This table covers 8 crystals that contain phosphorus. It gives their Debye temperature and maximum zone-centre phonon frequency without LO shift, calculated with r2SCAN. The program was GPAW 26.7.0.

| crystal | structure | elastic Debye temperature (K) | max. phonon at Γ, no LO shift (cm⁻¹) |
|---|---|---|---|
| NaLi2P | Heusler | 535.68 | 350 |
| Al4As3P | P-43m | 435.33 | 401 |
| TaP | I4_1md | 441.14 | 409 |
| In2AsP | P3m1 | 273.00 | 328 |
| AlP | zinc blende | 566.15 | 438 |
| AlP | wurtzite | 558.38 | 438 |
| In3As2P | I-4m2 | 266.29 | 304 |
| BaCd2P2 | P-3m1 | 282.58 | 260 |

- The Debye temperature ranges from 266.29 K for In3As2P to 566.15 K for AlP (zinc blende).
- As a rule, the Debye temperature is higher where the maximum zone-centre phonon frequency without LO shift is higher. The rule is not strict.
- Compare Al4As3P and NaLi2P. The maximum zone-centre phonon frequency without LO shift of Al4As3P is higher: 401 cm⁻¹ against 350 cm⁻¹. But its Debye temperature is lower: 435.33 K against 535.68 K.
- Of the crystals listed, 3 contain aluminium. Mean Debye temperature: 519.95 K. Mean for the remainder: 359.74 K.